Crystals of four elements and their densities of states near the Fermi level

Calculations with RPBE in GPAW provided the densities of states near the Fermi level for the 9 crystals of four elements in the following table. Before these calculations, all structures had been relaxed with LDA. The mean atomic mass is not a result of the calculations but follows directly from the formula.

\begin{tabular}{lrrr}
\hline
crystal & structure & DOS within 0.2 eV of the Fermi level (states/eV per atom) & mean atomic mass (u) \\
\hline
Li2NbOsO6 & R3 & 0.61 & 39 \\
Li2NbOsS6 & R3 & 0.65 & 49 \\
BaTaNb2O6 & Cm & 0.31 & 60 \\
Al2In2As3N & Pm & 0.08 & 65 \\
GaInAsN & R3m & 0.28 & 68 \\
Li2NbOsSe6 & R3 & 0.67 & 77 \\
MgMn2BiSb & P3m1 & 0.94 & 93 \\
BaMn2BiSb & P3m1 & 0.34 & 116 \\
LaMn2BiSb & P3m1 & 0.58 & 116 \\
\hline
\end{tabular}

The density of states near the Fermi level ranges from 0.08 states/eV per atom for Al2In2As3N to 0.94 states/eV per atom for MgMn2BiSb. Sorting the entries by mean atomic mass gives no recognizable pattern in the density of states near the Fermi level.